Calculations with WC in SIESTA give the volume per atom, density and band gap of the 8 crystals of space group P4mm that contain oxygen listed below.

```
crystal    volume per atom (Å³)  density (g/cm³)  band gap (eV)
TaNbP2O10                11.892             4.94          3.075
Ba2ZrTiO6                13.780             6.14          2.314
PbZrO3                   14.420             7.98          2.150
SrCaTi2O6                11.687             4.54          1.795
BaSrTi2O6                12.305             5.62          1.779
BaTiO3                   12.733             6.08          1.759
KNbO3                    12.848             4.65          1.419
SnPbO3                   14.103             8.81          0.740
```

SnPbO3 has the highest density in the table, 8.81 g/cm³, and SrCaTi2O6 has the lowest, at 4.54 g/cm³. In general, the density is higher where the volume per atom is larger, though not in every case. Compare KNbO3 with BaSrTi2O6: a larger volume per atom for KNbO3 (12.848 Å³ against 12.305 Å³) comes with a lower density (4.65 g/cm³ against 5.62 g/cm³). Mean atomic mass in u, divided by volume per atom in Å³, times 1.6605, gives the density in g/cm³. WC usually underestimates band gaps compared with measurement. Whether every crystal here can actually be made is not answered by these calculations. Some are known only on paper.